# Crystals of space group P3m1 that contain carbon: Fermi velocity and density of states near the Fermi level

For 7 crystals of space group P3m1 that contain carbon, Fermi velocity and density of states near the Fermi level were calculated with SCAN using VASP 6.6.1. The results are given below. The crystal structures were relaxed beforehand with PBE. Mean atomic mass is listed for reference. It is determined by the formula and not by the calculations.

| crystal | mean atomic mass (u) | mean Fermi velocity (×10⁵ m/s) | DOS within 0.2 eV of the Fermi level (states/eV per atom) |
|---|---|---|---|
| ZrMoCN | 53 | 3.182 | 0.71 |
| WSiC2 | 59 | 4.768 | 0.26 |
| WGeC2 | 70 | 5.488 | 0.23 |
| WSnC2 | 82 | 5.541 | 0.24 |
| TaWCN | 98 | 3.046 | 0.29 |
| TaWPC | 102 | 2.689 | 0.88 |
| MoSnPbC | 108 | 4.903 | 0.60 |

Density of states near the Fermi level and Fermi velocity tend to move in opposite directions in this table. Compare ZrMoCN (density of states near the Fermi level 0.71 states/eV per atom, Fermi velocity 3.182 ×10⁵ m/s) with TaWCN (density of states near the Fermi level 0.29 states/eV per atom, Fermi velocity 3.046 ×10⁵ m/s). Here the crystal with the higher density of states near the Fermi level has the higher Fermi velocity.

For WSiC2 4.768 ×10⁵ m/s, WGeC2 5.488 ×10⁵ m/s, WSnC2 5.541 ×10⁵ m/s, which differ only in one element taken from successive periods of the same group, each step down the group raises the Fermi velocity. Of all entries, WSnC2 has the highest Fermi velocity, 5.541 ×10⁵ m/s, and TaWPC the lowest, 2.689 ×10⁵ m/s.